## Maximum shift of a host atom and outward shift of the neighbours, nitrogen vacancies

Table lists 17 nitrogen vacancies with maximum shift of a host atom and outward shift of the neighbours, calculated with PBE in Quantum ESPRESSO 7.5.

| crystal | crystal structure | defect | max. shift of a host atom (Å) | mean outward shift of neighbours (Å) |
|---|---|---|---|---|
| Nb2VCN2 | I4/mmm | N vacancy, cell of 29 atoms | 0.3 | -0.08 |
| Li16Nb2N8O | R-3 | N vacancy (site 1 of 2), cell of 26 atoms | 0.3 | 0.10 |
| CdSiN2 | R3m | N vacancy (4-fold site), cell of 27 atoms | 0.3 | 0.02 |
| SiGe5N8 | Pm | N vacancy (site 1 of 8), cell of 27 atoms | 0.3 | -0.11 |
| Si2GeN4 | P2_1/m | N vacancy (site 4 of 4), cell of 27 atoms | 0.2 | -0.06 |
| AlGaIn2N4 | I-42m | N vacancy, cell of 31 atoms | 0.2 | -0.01 |
| Ge3N4 | P31c | N vacancy (site 2 of 4), cell of 27 atoms | 0.1 | -0.07 |
| YSc2N3 | C2/m | N vacancy (site 3 of 4), cell of 23 atoms | 0.1 | 0.06 |
| Al5GaN6 | Cm | N vacancy (site 6 of 6), cell of 35 atoms | 0.1 | -0.02 |
| ZrHf2CN2 | I4/mmm | N vacancy, cell of 29 atoms | 0.1 | 0.06 |
| Ti2NbN3 | Immm | N vacancy (site 1 of 2), cell of 29 atoms | 0.1 | 0.07 |
| ScN | rock salt | N vacancy, cell of 31 atoms | 0.1 | 0.08 |
| HfNbN2 | P-6m2 | N vacancy, cell of 35 atoms | 0.1 | 0.00 |
| Ti3NbN4 | P4/mmm | N vacancy (next to 1 Nb and 5 Ti), cell of 31 atoms | 0.1 | 0.04 |
| NbV2N3 | P-6m2 | N vacancy (next to 3 Nb and 3 V), cell of 23 atoms | 0.1 | 0.02 |
| GaN | zinc blende | N vacancy, cell of 31 atoms | 0.0 | -0.04 |
| TaNbN2 | P-6m2 | N vacancy, cell of 35 atoms | 0.0 | 0.01 |

In this set, maximum shift of a host atom does not follow outward shift of the neighbours in any clear way. The N vacancy in Li16Nb2N8O has the largest outward shift of the neighbours in the table, 0.10 Å. The N vacancy in SiGe5N8 has the smallest, -0.11 Å. The 3 crystals that contain germanium average -0.08 Å in outward shift of the neighbours. The others average 0.02 Å.